**Work function, mean nearest-neighbour distance and surface energy calculated for films that contain antimony**

Calculated values of work function, mean nearest-neighbour distance and surface energy are given below for 13 films that contain antimony. All were obtained with LDA using SIESTA 5.4.2.

| crystal | crystal structure | film | work function (eV) | mean nearest-neighbour distance (Å) | surface energy (J/m²) |
|---|---|---|---|---|---|
| SbO2(100) | C2/c | 8.7 Å | 7.219 | 2.009 | 1.5 |
| MnNiSb(110) | half-Heusler | 8.2 Å | 4.385 | 2.426 | 1.7 |
| NiSb2(001) | Pnnm | 7.8 Å | 4.740 | 2.438 | 1.3 |
| VGe2Sb(11-20) | R3m | 5.5 Å | 4.373 | 2.502 | 0.8 |
| Ca4SbPO(100) | I4mm | 11.3 Å | 2.636 | 2.504 | 1.1 |
| OsSb2(100) | Pnnm | 6.0 Å | 4.653 | 2.550 | 2.3 |
| TiGaSb(100) | Fdd2 | 3.9 Å | 4.530 | 2.592 | 1.4 |
| ZnSnSb2(11-20) | R3m | 6.7 Å | 4.911 | 2.686 | 0.6 |
| Li2RuSb2(010) | Cmcm | 21.0 Å | 3.894 | 2.713 | 0.2 |
| GeSnSb2(11-20) | R3m | 9.7 Å | 4.575 | 2.730 | 0.5 |
| PdBiSb(001) | P-1 | 12.6 Å | 4.152 | 2.750 | 0.6 |
| GeSb2Te4(10-11) | R-3m | 3.7 Å | 5.012 | 2.892 | 0.6 |
| InSb(100) | I-4m2 | 8.7 Å | 4.604 | 2.969 | 0.6 |

Where the mean nearest-neighbour distance is larger, the surface energy is, as a rule, lower. An exception is formed by InSb(100) and Li2RuSb2(010): the mean nearest-neighbour distance of InSb(100) (2.969 Å) is larger than that of Li2RuSb2(010) (2.713 Å), yet its surface energy (0.6 J/m²) is higher than that of Li2RuSb2(010) (0.2 J/m²). Among the crystals listed, InSb(100) has the largest mean nearest-neighbour distance, at 2.969 Å, and SbO2(100) the smallest, at 2.009 Å.